We calculated the volume per atom, band gap and density of 16 crystals of space group C2/m at the optB88-vdW level with SIESTA. The values are listed in the table below.

```
crystal   volume per atom (Å³)  band gap (eV)  density (g/cm³)
Ta5VC6                    11.0          0.000           12.981
Ta5CrC6                   11.0          0.000           12.979
TaNb4N5                   11.0          0.000            9.417
Ta5WC6                    11.1          0.000           14.418
Ta5MoC6                   11.1          0.000           13.314
YAlGaN3                   11.2          1.516            5.639
Zr5TiN6                   11.8          0.000            6.868
Li2Au3H6                  12.2          0.000            7.553
In2Si2O7                  12.4          2.496            4.838
Y2Si2O7                   13.2          4.791            3.959
ZrO2                      15.1          4.280            4.519
CaC2                      16.2          2.189            2.192
PtSnS4                    21.7          0.591            5.628
MnCl2                     22.5          1.853            3.095
CdSbS3                    25.0          0.627            4.387
LiBiCl4                   25.0          2.679            3.956
```

A similar volume per atom does not imply a similar density: Ta5CrC6 and YAlGaN3 have a volume per atom of 11.0 Å³ and 11.2 Å³ respectively, whereas their densities are 12.979 g/cm³ and 5.639 g/cm³. The volume per atom and the density are inversely correlated in this set: a larger volume per atom is mostly accompanied by a lower density. The trend does not hold for CdSbS3 and CaC2. The volume per atom is larger for CdSbS3 (25.0 Å³) than for CaC2 (16.2 Å³), but the density of CdSbS3, 4.387 g/cm³, is higher than the 2.192 g/cm³ of CaC2. The higher density of CdSbS3 relative to CaC2, despite its larger volume per atom, follows from its greater mean atomic mass, 66.07 u compared with 21.37 u. Since density is mean atomic mass over volume per atom, the heavier atoms more than offset the extra volume. The same departure from the trend is seen for PtSnS4 and Y2Si2O7: the volume per atom is larger for PtSnS4 (21.7 Å³) than for Y2Si2O7 (13.2 Å³), but the density of PtSnS4 (5.628 g/cm³) is higher than that of Y2Si2O7 (3.959 g/cm³). The mean atomic mass is 73.67 u for PtSnS4 and 31.45 u for Y2Si2O7. This difference outweighs the larger volume per atom of PtSnS4, which is why PtSnS4 is the denser crystal, density being the ratio of mean atomic mass to volume per atom.